### Calculated defect formation energy and maximum gap near the Fermi level of silicon vacancies

Here we look at 9 silicon vacancies. For each of them the table gives the defect formation energy and maximum gap near the Fermi level, calculated with PBEsol in GPAW 26.7.0.

```
crystal  crystal structure                                                                                            defect  defect formation energy (eV)  max. gap near the Fermi level (eV)
SiO2                  P2_1                                                        Si vacancy (site 1 of 2), cell of 35 atoms                         7.330                                3.75
Si2GeN4                 Cc                                                        Si vacancy (site 2 of 2), cell of 27 atoms                        10.420                                2.37
SiC               wurtzite                                                                      Si vacancy, cell of 35 atoms                         7.472                                1.55
Si7SnC8                 Cm                                                        Si vacancy (site 2 of 7), cell of 31 atoms                         7.417                                1.06
Si4SnC5                R3m                                                        Si vacancy (site 4 of 4), cell of 39 atoms                         6.998                                0.66
SiSnC2                P3m1                                                        Si vacancy (site 1 of 3), cell of 35 atoms                         7.276                                0.43
Si5Ge3                P3m1                                                        Si vacancy (site 4 of 5), cell of 31 atoms                         2.510                                0.38
Si3Ge                 Amm2  Si vacancy (next to 1 Ge and 3 Si), +0.75% biaxial strain in the (11-20) plane, cell of 31 atoms                         2.523                                0.35
CaMgSi                Pnma                                                                      Si vacancy, cell of 23 atoms                         2.168                                0.26
```

The defect formation energy ranges from 2.168 eV for the Si vacancy in CaMgSi to 10.420 eV for the Si vacancy in Si2GeN4. If we compare the maximum gap near the Fermi level with the defect formation energy, we see a general tendency for a larger maximum gap near the Fermi level to come with a higher defect formation energy. We should not read too much into this tendency. For the Si vacancy in SiO2 the maximum gap near the Fermi level is 3.75 eV and for the Si vacancy in SiC it is 1.55 eV, so the Si vacancy in SiO2 has the larger maximum gap near the Fermi level. Its defect formation energy, however, is lower, at 7.330 eV against 7.472 eV. Each defect is neutral, and its energy is calculated for an exchange of atoms with the pure elements.